## Density of states near the Fermi level and Fermi velocity across crystals that contain ruthenium

The table below lists 13 crystals that contain ruthenium with their density of states near the Fermi level and Fermi velocity, all calculated with PBEsol in CP2K. The crystal structures were not relaxed with the same method. That step had already been done with r2SCAN.

```
crystal	structure	DOS within 0.2 eV of the Fermi level (states/eV per atom)	mean Fermi velocity (×10⁵ m/s)
IrRuSi2	P4/mmm	0.6	3.55
TaCoIrRu	Pmmm	0.9	3.84
TiNbRu2	Heusler	1.0	3.08
VRu	CsCl type	1.6	3.06
RuRe3	Imm2	0.7	4.99
RuW	Cmmm	0.5	4.77
PtRu	WC type	1.4	3.64
TaRu	Cmmm	0.8	4.55
AlGaRu2	P4/mmm	0.8	4.56
AlCuRuW	Pmmm	0.5	5.20
TiRu	CsCl type	0.2	7.28
NiRu	R-3m	1.4	3.63
HfRu	CsCl type	0.2	7.14
```

Crystals with a higher density of states near the Fermi level mostly have a lower Fermi velocity, although this is a tendency rather than a strict rule. Compare TaCoIrRu with IrRuSi2. Although the density of states near the Fermi level of TaCoIrRu (0.9 states/eV per atom) is higher than that of IrRuSi2 (0.6 states/eV per atom), the Fermi velocity of TaCoIrRu (3.84 ×10⁵ m/s) is higher than that of IrRuSi2 (3.55 ×10⁵ m/s).